Crystals of three elements: transverse speed of sound, formation energy, Poisson's ratio and longitudinal speed of sound

Here we compare 12 crystals of three elements. For each, the table gives the transverse speed of sound, formation energy, Poisson's ratio and longitudinal speed of sound. These were calculated with PET-MAD-S 1.6, using UPET 0.3.1.

| crystal | structure | transverse speed of sound (km/s) | formation energy (eV/atom) | Poisson's ratio | longitudinal speed of sound (km/s) |
|---|---|---|---|---|---|
| Rb2ClF | P4/mmm | 2.00 | −2.466 | 0.2487 | 3.46 |
| ScGaSb2 | R-3m | 2.06 | −0.365 | 0.3244 | 4.03 |
| K2AgF4 | I4/mmm | 2.10 | −2.300 | 0.3438 | 4.30 |
| In2AsP | I-42d | 2.28 | −0.378 | 0.3058 | 4.32 |
| In5As2P3 | Cm | 2.33 | −0.374 | 0.3038 | 4.39 |
| PtSbAs | P2_13 | 2.47 | −0.538 | 0.2598 | 4.34 |
| HfWN | Cm | 2.76 | −0.862 | 0.3060 | 5.21 |
| AlPtMo6 | P-4m2 | 3.26 | −0.205 | 0.2686 | 5.80 |
| BaGe6N8 | Imm2 | 3.71 | −0.388 | 0.2446 | 6.38 |
| TaMoN2 | Pnnm | 3.80 | −0.838 | 0.2392 | 6.49 |
| Ge3Sn3N8 | R-3m | 4.11 | 0.044 | 0.2540 | 7.16 |
| TaVN2 | Pmm2 | 4.68 | −1.348 | 0.1775 | 7.47 |

Of all crystals in the table, Ge3Sn3N8 has the highest formation energy, at 0.044 eV/atom. The lowest formation energy belongs to Rb2ClF, at −2.466 eV/atom. There is no clear tendency linking the longitudinal speed of sound to the formation energy here. K2AgF4 and In2AsP are a useful pair. They share nearly the same longitudinal speed of sound (4.30 km/s and 4.32 km/s). Yet their formation energy is clearly different (−2.300 eV/atom and −0.378 eV/atom).